Table of ionisation energy, electron affinity and band gap for films with (010) faces that contain selenium

The table lists the ionisation energy, electron affinity and band gap of 9 films with (010) faces that contain selenium, as calculated with LDA in CP2K 2026.2. The structures entering these calculations were taken from an earlier relaxation with PBEsol.

```
crystal           crystal structure                    film  ionisation energy (eV)  electron affinity (eV)  band gap (eV)
Pb5Te2Se2S(010)                 R3m                   6.6 Å                   4.797                    4.33          0.468
Ge4SnTe3Se2(010)                 Cm                   8.2 Å                   4.859                    4.26          0.599
Ge3SnTe2Se2(010)                 Cm                   4.1 Å                   4.907                    4.12          0.788
Cu2GeSe3(010)                    Cc                  11.8 Å                   4.982                    4.81          0.172
Ge3TeSeS(010)                    Cm                   4.0 Å                   5.038                    4.05          0.990
Ga2HgSe2(010)                     –  9 Å, Se at the surface                   5.081                    4.36          0.717
Ge5Te2Se2S(010)                  Cm                   4.0 Å                   5.148                    3.78          1.364
GeSe2(010)                     Fdd2                  21.6 Å                   5.820                    4.52          1.302
Zn4SeS3(010)                     Cm                   9.6 Å                   6.050                    3.71          2.336
```

Among these crystals, the ionisation energy of Zn4SeS3(010) is the highest, at 6.050 eV. That of Pb5Te2Se2S(010) is the lowest, at 4.797 eV. The ionisation energy broadly follows the band gap: where the band gap is larger, the ionisation energy is mostly higher too. An exception is found in Ge4SnTe3Se2(010) and Cu2GeSe3(010): although the band gap of Ge4SnTe3Se2(010) is larger (0.599 eV against 0.172 eV), its ionisation energy is lower than that of Cu2GeSe3(010) (4.859 eV against 4.982 eV). The 5 crystals that contain tellurium have a mean ionisation energy of 4.950 eV, while the others have a mean of 5.483 eV.